## A table of computed shear modulus, transverse speed of sound, elastic constant C44 and density for crystals that contain nitrogen

Using PBE in VASP, we computed the shear modulus, transverse speed of sound, elastic constant C44 and density of 9 crystals that contain nitrogen. The table summarizes these results.

\begin{tabular}{lrrrrr}
\hline
crystal & structure & shear modulus (GPa) & transverse speed of sound (km/s) & C44 (GPa) & density (g/cm³) \\
\hline
HfNbN2 & P4/mmm & 145.8 & 3.65 & 104.01 & 11.069 \\
Mn6Ga2CN & P4/mmm & 125.4 & 4.08 & 102.02 & 7.546 \\
ScIn3N4 & Pm-3m & 99.2 & 3.69 & 122.46 & 7.272 \\
AlN & rock salt & 215.2 & 7.30 & 304.75 & 4.041 \\
GaN & zinc blende & 103.3 & 4.18 & 146.31 & 5.907 \\
Lu2PN & P4/mmm & 89.8 & 3.10 & 78.22 & 9.352 \\
TaN & wurtzite & 70.4 & 2.39 & 52.22 & 12.305 \\
Sr6BiAsN2 & Fm-3m & 37.9 & 2.76 & 35.86 & 4.968 \\
Ti2NCl & P-6m2 & 106.9 & 4.71 & 96.62 & 4.815 \\
\hline
\end{tabular}

- Among these crystals, the shear modulus is highest for AlN (215.2 GPa). It is lowest for Sr6BiAsN2 (37.9 GPa).
- Crystals with a higher shear modulus tend to have a higher transverse speed of sound. The trend is not strict.
- The trend does not hold for HfNbN2 and GaN. HfNbN2 has a shear modulus of 145.8 GPa, which is higher than the 103.3 GPa of GaN. Its transverse speed of sound of 3.65 km/s is still lower than the 4.18 km/s of GaN.